Data brief: Grüneisen parameter, volume per atom, bulk modulus and shear modulus of crystals of space group P4/mmm that contain ruthenium

Using PET-OMAD-S in UPET, the Grüneisen parameter, volume per atom, bulk modulus and shear modulus were calculated for 15 crystals of space group P4/mmm that contain ruthenium, and the results are tabulated below.

| crystal | Grüneisen parameter at 300 K | volume per atom (Å³) | bulk modulus (GPa) | shear modulus (GPa) |
|---|---|---|---|---|
| TiNbRu6 | 2.717 | 14.01 | 264.4 | 105.52 |
| PtRu | 2.641 | 14.12 | 301.4 | 162.55 |
| TiRu6W | 2.442 | 13.84 | 278.8 | 124.80 |
| IrRu | 2.371 | 13.69 | 344.9 | 255.06 |
| NiRu | 2.272 | 11.93 | 272.5 | 126.65 |
| Ga2CoRu | 2.096 | 12.46 | 191.1 | 87.45 |
| Ti2AlRu | 2.020 | 14.86 | 147.5 | 50.32 |
| Ti2CuRu | 1.944 | 14.08 | 160.5 | 65.32 |
| TiRu2Si | 1.901 | 13.07 | 242.7 | 136.79 |
| Al2RuOs | 1.812 | 13.29 | 220.4 | 104.57 |
| NbAlRu2 | 1.728 | 14.35 | 222.4 | 115.64 |
| ScTiRu2 | 1.714 | 14.87 | 172.0 | 72.16 |
| CuRu | 1.675 | 12.61 | 224.8 | 43.55 |
| Ti2BeRu | 1.576 | 13.51 | 161.5 | 63.28 |
| TaCo2Ru | 1.301 | 12.53 | 252.8 | 133.12 |

Values of bulk modulus range from 147.5 GPa for Ti2AlRu to 344.9 GPa for IrRu. On the whole, the shear modulus rises with the bulk modulus. For CuRu and ScTiRu2 the order is different: CuRu has the higher bulk modulus (224.8 GPa versus 172.0 GPa), while its shear modulus (43.55 GPa) is lower than that of ScTiRu2 (72.16 GPa). Another exception is TiRu6W. Although it has a higher bulk modulus than TiRu2Si (278.8 GPa compared with 242.7 GPa), its shear modulus of 124.80 GPa is lower than the 136.79 GPa found for TiRu2Si. Of the entries, 7 contain titanium. Their mean bulk modulus is 203.9 GPa, compared with 253.8 GPa for the others.